### Computed Young's modulus and density for crystals that contain titanium

Table 1 lists the Young's modulus and density of 12 crystals that contain titanium, calculated at the PBEsol level with VASP 6.6.1. Whether each of these crystals can actually be made is not established by such calculations. Some are known only on paper.

| crystal | structure | Young's modulus (GPa) | density (g/cm³) |
|---|---|---|---|
| TiTaNbC3 | I4mm | 533.6 | 9.28 |
| TiTa2Al9 | Fmmm | 247.4 | 5.79 |
| Sr2Ti2P2OF2 | I4/mmm | 122.6 | 4.30 |
| Ti2TaC2N | P-3m1 | 517.3 | 8.63 |
| TiVSi2 | Cmmm | 177.5 | 4.81 |
| TiSiN2O | Cc | 116.7 | 2.82 |
| Ti3PbB | Pm-3m | 205.4 | 7.53 |
| Ti3MoSi2 | P-3m1 | 145.1 | 5.65 |
| TiFe2Sn | Heusler | 295.1 | 8.74 |
| Ti3GeN4O2 | P1 | 81.8 | 3.19 |
| TiNbRu2 | Heusler | 199.8 | 9.62 |
| Y4Hf3TiO14 | R-3m | 258.0 | 7.06 |

Across the table, density and Young's modulus broadly rise together. One departure from this trend involves TiNbRu2 and Ti2TaC2N: although the density of TiNbRu2 is higher (9.62 g/cm³ versus 8.63 g/cm³), its Young's modulus, 199.8 GPa, is lower than that of Ti2TaC2N, 517.3 GPa.